Results for films that contain tellurium: minimum direct gap and electron affinity

Below you will find minimum direct gap and electron affinity of 9 films that contain tellurium. The numbers come from HSE06@PBE calculations run in GPAW. Structural relaxation was done separately and earlier, with PBE.

| crystal | crystal structure | film | minimum direct gap (eV) | electron affinity (eV) |
|---|---|---|---|---|
| TeO2(001) | P2_12_12_1 | 8.8 Å | 4.2 | 3.8 |
| AgSbTeSe(11-20) | P3m1 | 4.2 Å | 2.4 | 3.2 |
| Mg6Te2SeS3(10-10) | P31m | 12.8 Å | 3.3 | 3.2 |
| Y2Te2O(11-20) | P-6m2 | 6.0 Å | 1.7 | 3.1 |
| Cd3TeSeS(010) | Imm2 | 4.4 Å | 2.3 | 3.6 |
| Zn3TeSeS(010) | Cm | 8.2 Å | 2.9 | 3.4 |
| Cd2TeS(110) | – | 9 Å, S at the surface | 1.6 | 4.4 |
| ZnCdHgTe3(010) | Cm | 4.6 Å | 2.4 | 3.3 |
| SrTe2(001) | Pa-3 | 7.9 Å | 2.4 | 3.3 |

The largest electron affinity in the table belongs to Cd2TeS(110), at 4.4 eV, and the smallest to Y2Te2O(11-20), at 3.1 eV. Knowing the electron affinity of a crystal here tells you little about its minimum direct gap. For electron affinity, the mean is 3.8 eV across the 3 crystals that contain cadmium and 3.3 eV across the others.